## Calculated densities of states near the Fermi level of crystals of space group P3m1 that contain iridium

For 20 crystals of space group P3m1 that contain iridium, the densities of states near the Fermi level were calculated with r2SCAN in VASP 6.6.1. The values are given below. The crystal structures had been relaxed beforehand with PBEsol. Mean atomic masses are taken from the formulas, not from the calculations.

| crystal | mean atomic mass (u) | DOS within 0.2 eV of the Fermi level (states/eV per atom) |
|---|---|---|
| CoNiIrSi6 | 53.15 | 0.211 |
| Al6Pt3Ir | 93.94 | 0.242 |
| Al3CoNiIr | 65.13 | 0.271 |
| NiPd2IrSi2 | 86.65 | 0.352 |
| AlCuIr | 94.25 | 0.406 |
| Al3CuIrMo3 | 78.07 | 0.468 |
| Al4Ni3Cu2Ir | 60.33 | 0.492 |
| Al3CoIr4 | 113.59 | 0.503 |
| Al3NiRhIr | 72.46 | 0.514 |
| NiIr2SiGe2 | 102.75 | 0.520 |
| Al6CoIr3 | 79.75 | 0.546 |
| CuIrSbAs | 113.11 | 0.626 |
| Ir3Ru7 | 128.42 | 0.769 |
| NiCuIr | 104.82 | 0.784 |
| CuIr | 127.88 | 0.789 |
| Co2NiIr | 92.19 | 0.858 |
| Ir3Mo7 | 124.83 | 0.869 |
| CoIr | 125.58 | 1.058 |
| NiIr | 125.46 | 1.221 |
| CuPtIr | 150.28 | 1.240 |

As a rule, the mean atomic mass rises with the density of states near the Fermi level in this table. Co2NiIr and Al3CoIr4 run against this. Co2NiIr has the higher density of states near the Fermi level (0.858 states/eV per atom against 0.503 states/eV per atom), but its mean atomic mass, 92.19 u, is lower than the 113.59 u of Al3CoIr4.

Al4Ni3Cu2Ir and Al6Pt3Ir likewise depart from the tendency. The density of states near the Fermi level of Al4Ni3Cu2Ir is higher (0.492 states/eV per atom against 0.242 states/eV per atom), but its mean atomic mass, at 60.33 u, is lower than the 93.94 u of Al6Pt3Ir. Mean density of states near the Fermi level: 0.430 states/eV per atom for the 8 crystals that contain aluminium, 0.775 states/eV per atom for all others.